The minimum direct gap, ionisation energy and electron affinity of 9 single layers were calculated with PBEsol+D3(BJ), using GPAW 26.7.0, and are collected in the table. Before these calculations, all structures were relaxed with PBEsol.

```json
[
  {"crystal": "PbP", "minimum direct gap (eV)": 0.6, "ionisation energy (eV)": 5.30, "electron affinity (eV)": 4.71},
  {"crystal": "AgI", "minimum direct gap (eV)": 2.3, "ionisation energy (eV)": 5.48, "electron affinity (eV)": 3.23},
  {"crystal": "Al2TeSe", "minimum direct gap (eV)": 1.8, "ionisation energy (eV)": 5.57, "electron affinity (eV)": 3.78},
  {"crystal": "GeP", "minimum direct gap (eV)": 1.7, "ionisation energy (eV)": 5.61, "electron affinity (eV)": 4.07},
  {"crystal": "Na2SnH6S6", "minimum direct gap (eV)": 2.7, "ionisation energy (eV)": 5.65, "electron affinity (eV)": 2.95},
  {"crystal": "SiP", "minimum direct gap (eV)": 1.6, "ionisation energy (eV)": 5.75, "electron affinity (eV)": 4.11},
  {"crystal": "Na2SnH6O6", "minimum direct gap (eV)": 4.0, "ionisation energy (eV)": 5.98, "electron affinity (eV)": 1.99},
  {"crystal": "AgBr", "minimum direct gap (eV)": 2.0, "ionisation energy (eV)": 6.34, "electron affinity (eV)": 4.38},
  {"crystal": "AgCl", "minimum direct gap (eV)": 2.0, "ionisation energy (eV)": 6.85, "electron affinity (eV)": 4.87}
]
```

In most cases, the minimum direct gap is smaller where the electron affinity is larger. AgCl and SiP run counter to this trend. The electron affinity is 4.87 eV for AgCl and 4.11 eV for SiP, whereas the minimum direct gap is 2.0 eV and 1.6 eV, so that the minimum direct gap of AgCl is larger despite its larger electron affinity. Another exception is found in AgBr relative to GeP: the electron affinity is larger for AgBr (4.38 eV versus 4.07 eV), whereas the minimum direct gap is larger for AgBr (2.0 eV versus 1.7 eV).